**Crystals that contain zinc compared by formation energy and Poisson's ratio**

We calculated the formation energy and Poisson's ratio of 8 crystals that contain zinc with PBEsol. The calculations used the unnamed code. The table gives the results.

| crystal | structure | formation energy (eV/atom) | Poisson's ratio |
|---|---|---|---|
| SrZnGaPt | R3m | -0.61 | 0.3161 |
| Zn3HgSeS3 | P3m1 | -0.61 | 0.3285 |
| ScZnNi | Cmcm | -0.49 | 0.2987 |
| MgZn5Te5S | P3m1 | -0.48 | 0.3217 |
| ZnCu2SnSe2S2 | Fmm2 | -0.42 | 0.3302 |
| Zn2Cd3Te5 | R3m | -0.37 | 0.3306 |
| ThLa3Zn2 | Fmm2 | -0.13 | 0.3268 |
| HfZn3 | Fm-3m | -0.09 | 0.3671 |

A trend links the two properties. When the formation energy is higher, the Poisson's ratio is usually higher as well. Compare MgZn5Te5S with Zn3HgSeS3. The formation energy of MgZn5Te5S is higher, at -0.48 eV/atom against -0.61 eV/atom. But its Poisson's ratio is lower, at 0.3217 against 0.3285.